## The density of states near the Fermi level, maximum atomic spin moment, work function and mean nearest-neighbour distance of films with (111) faces

The following table holds results for 11 films with (111) faces, namely their density of states near the Fermi level, maximum atomic spin moment, work function and mean nearest-neighbour distance. These were computed with PBE in GPAW.

\begin{tabular}{lrrrrrr}
\hline
crystal & crystal structure & film & DOS within 0.2 eV of the Fermi level (states/eV per atom) & max. spin moment of an atom (μB) & work function (eV) & mean nearest-neighbour distance (Å) \\
\hline
VPt3(111) & Cu3Au type & 9.0 Å & 1.21 & 1.2 & 5.2 & 2.640 \\
CoRh(111) & – & 8 Å, Rh at the surface & 1.43 & 1.9 & 5.1 & 2.495 \\
Ni(111) & fcc & 8.1 Å & 1.77 & 0.7 & 5.1 & 2.467 \\
Ni3Ag2(111) & – & 10 Å, Ag at the surface & 1.18 & 0.7 & 4.8 & 2.479 \\
MnNi3(111) & Cu3Au type & 8.2 Å & 1.08 & 3.5 & 4.8 & 2.486 \\
Co(111) & – & 8 Å, Co at the surface & 0.80 & 1.8 & 5.0 & 2.435 \\
Ti4Ta2Ni3(111) & – & 10 Å, Ta at the surface & 1.62 & 0.3 & 3.5 & 2.511 \\
Co3Cu2(111) & – & 10 Å, Cu at the surface & 0.82 & 1.7 & 5.0 & 2.443 \\
PtRh(111) & – & 9 Å, Rh at the surface & 1.98 & 0.7 & 5.2 & 2.731 \\
Ti3Ag(111) & Cu3Au type & 7.1 Å & 1.67 & 0.2 & 4.2 & 2.861 \\
Fe(111) & bcc & 4.9 Å & 1.11 & 2.8 & 3.9 & 2.412 \\
\hline
\end{tabular}

Looking at the maximum atomic spin moment column, MnNi3(111) comes out on top with 3.5 μB and Ti3Ag(111) at the bottom with 0.2 μB. Across most of the table, the crystals with a higher density of states near the Fermi level are the ones with a smaller maximum atomic spin moment. One exception is CoRh(111) compared with Ni3Ag2(111): its density of states near the Fermi level is higher, 1.43 states/eV per atom against 1.18 states/eV per atom, but its maximum atomic spin moment of 1.9 μB is larger than the 0.7 μB of Ni3Ag2(111).